Calculated volume per atom, Poisson's ratio and bulk modulus for crystals that contain boron

The table below lists the volume per atom, Poisson's ratio and bulk modulus of 6 crystals that contain boron, all calculated with PBEsol in VASP 6.6.1.

```
crystal         volume per atom (Å³)  Poisson's ratio  bulk modulus (GPa)
LuB6 (Pm-3m)                     9.6             0.35              178.16
GaInBP3 (P3m1)                  18.8             0.27               87.46
Ta2WB6 (R-3m)                    8.9             0.26              317.50
Al5BN6 (P31m)                    9.6             0.25              221.92
TiAl2B6 (R-3m)                   8.4             0.22              213.92
BN (rock salt)                   5.3             0.17              401.18
```

There is a general tendency for the volume per atom to be larger where the Poisson's ratio is higher, with some exceptions. A case that breaks the pattern is LuB6. Its Poisson's ratio is higher than that of GaInBP3 (0.35 vs. 0.27), and still its volume per atom is smaller, 9.6 Å³ against 18.8 Å³ for GaInBP3. GaInBP3 has the largest volume per atom in the table (18.8 Å³), and BN has the smallest volume per atom (5.3 Å³).